**Data on crystals that contain nickel: density of states near the Fermi level, transverse speed of sound and longitudinal speed of sound**

This table collects calculated density of states near the Fermi level, transverse speed of sound and longitudinal speed of sound for 15 crystals that contain nickel, obtained with PBEsol as implemented in the unnamed plane-wave code.

```
crystal      structure  DOS within 0.2 eV of the Fermi level (states/eV per atom)  transverse speed of sound (km/s)  longitudinal speed of sound (km/s)
Al3Ni2Ru        P4/mmm                                                       0.37                              3.86                               6.876
Al3NiCuRu         P4mm                                                       0.38                              3.56                               6.493
Co7Ni2           P-31m                                                       1.02                              3.56                               6.525
Al4CoNi3         Im-3m                                                       0.56                              3.48                               6.690
GaNi5P          P4/mmm                                                       0.19                              3.45                               6.415
AlNi2Cu         P4/mmm                                                       0.26                              3.43                               6.338
Al2CoNi         P4/mmm                                                       0.55                              3.41                               6.651
LiNi8           I4/mmm                                                       1.54                              3.31                               6.069
Ni3Pd       Cu3Au type                                                       1.61                              3.12                               5.873
Al3NiAgIr         P4mm                                                       0.26                              2.78                               5.303
TaNiGe          P6_3mc                                                       0.50                              2.76                               5.048
Ni2Cu7           P-31m                                                       0.53                              2.71                               5.413
Zr2TiNiSi4          Pm                                                       0.49                              2.61                               5.933
In2Ni3Cu         P-6m2                                                       0.49                              2.58                               4.907
NiSb         NiAs type                                                       0.52                              2.52                               4.805
```

Sorting the entries by transverse speed of sound gives no recognizable pattern in the density of states near the Fermi level.